## Crystals of space group Cm, calculated shear modulus and volume per atom

Calculated shear modulus and volume per atom for 16 crystals of space group Cm. Method PET-OMAD-S+D3(BJ), program UPET.

```
crystal,shear modulus (GPa),volume per atom (Å³)
AlGa3InN5,99.4,10.2
Sc2AlGaInN5,125.1,10.4
Si5SnC6,145.6,11.0
AlGa5N6,103.1,11.0
AlGaInN3,81.0,12.1
Na4VInO6,21.1,14.3
W5Se4S6,49.6,17.5
Al4GaP5,42.8,19.9
Mo5Te3Se7,39.5,20.0
W4Te3Se5,46.2,20.4
AlGa7As5P3,39.8,21.1
AlGaInP3,37.2,21.3
Be2BrCl3,7.8,21.8
AlGaInAs3,30.7,23.7
In8Se5S3,18.9,26.3
AlGaInSb3,23.8,29.6
```

Where the volume per atom is larger, the shear modulus is mostly lower. AlGa7As5P3 vs Na4VInO6: the volume per atom of AlGa7As5P3 is larger (21.1 Å³ vs 14.3 Å³), its shear modulus higher (39.8 GPa vs 21.1 GPa). Contrary to the trend.